### Films with (10-10) faces: work function and density of states near the Fermi level

We calculated the work function and density of states near the Fermi level of 11 films with (10-10) faces. The method was HSE06, and the program was the unnamed code. The geometries used here come from an earlier relaxation with PBEsol.

```
crystal,crystal structure,film,work function (eV),DOS within 0.2 eV of the Fermi level (states/eV per atom)
Y3Ga3Pd2Pt4(10-10),–,"11 Å, Pd at the surface",3.43,0.45
Y3Ga3Ni2Pt4(10-10),–,"11 Å, Ni at the surface",3.36,0.43
In5Sn(10-10),R32,6.6 Å,3.99,0.41
MnInCu4(10-10),P6_3mc,4.2 Å,4.11,0.39
YGaPt2(10-10),–,"11 Å, Pt at the surface",3.64,0.36
PdPt2Sn6(10-10),P-3m1,15.7 Å,4.44,0.35
MnAl2Si(10-10),P6_3/mmc,3.4 Å,3.37,0.27
BaCu4As2(10-10),R-3m,6.0 Å,3.45,0.25
Ba2TiMnSe6(10-10),P-3m1,6.0 Å,4.12,0.18
Cr2CuAg3O4(10-10),–,"10 Å, Cu at the surface",4.92,0.13
CrAg2O2(10-10),–,"10 Å, Ag at the surface",4.59,0.12
```

Crystals with a larger work function tend to have a lower density of states near the Fermi level. The trend is not strict. In5Sn(10-10) and MnAl2Si(10-10) run against this trend. In5Sn(10-10) has the larger work function (3.99 eV against 3.37 eV). Yet its density of states near the Fermi level is higher, at 0.41 states/eV per atom against 0.27 states/eV per atom. In work function, Y3Ga3Pd2Pt4(10-10) and MnAl2Si(10-10) are almost the same, with 3.43 eV and 3.37 eV. In density of states near the Fermi level, they differ markedly, with 0.45 states/eV per atom and 0.27 states/eV per atom.